# Comparing minimum direct gap, ionisation energy and electron affinity across films that contain indium

Below are 10 films that contain indium. Their minimum direct gap, ionisation energy and electron affinity come from calculations with PBE, run in PySCF 2.15.1. The crystal structures were relaxed beforehand with PBEsol, a different method from the one used for these values.

| crystal | crystal structure | film | minimum direct gap (eV) | ionisation energy (eV) | electron affinity (eV) |
|---|---|---|---|---|---|
| In2O3(0001) | R-3c | 7.3 Å | 1.687 | 6.8 | 5.117 |
| AlIn4AsP4(11-20) | R3m | 4.1 Å | 2.057 | 5.6 | 3.743 |
| AlInSbP(11-20) | R3m | 4.2 Å | 1.714 | 5.3 | 3.627 |
| In3As2P(11-20) | P3m1 | 4.3 Å | 1.746 | 5.1 | 3.463 |
| InAs(110) | – | 9 Å, As at the surface | 0.881 | 4.9 | 4.004 |
| In5As4P(11-20) | R3m | 8.6 Å | 0.977 | 4.9 | 3.891 |
| AlIn2Sb2As(11-20) | P3m1 | 8.9 Å | 0.984 | 4.7 | 3.822 |
| InTe(101) | I4/mcm | 5.4 Å | 0.570 | 4.6 | 4.061 |
| AlIn2Sb2P(010) | Imm2 | 8.8 Å | 0.389 | 4.5 | 4.087 |
| KInTe2(101) | I4/mcm | 5.5 Å | 2.003 | 4.2 | 2.281 |

Most crystals with a larger minimum direct gap have a smaller electron affinity. This is a tendency, not a strict rule. The tendency does not hold everywhere. Take In2O3(0001) and InAs(110). The minimum direct gap of In2O3(0001) is 1.687 eV and that of InAs(110) is 0.881 eV, so In2O3(0001) has the larger minimum direct gap. Even so, the electron affinity of In2O3(0001) is larger than that of InAs(110), 5.117 eV compared with 4.004 eV. The electron affinity is largest for In2O3(0001) (5.117 eV) and smallest for KInTe2(101) (2.281 eV).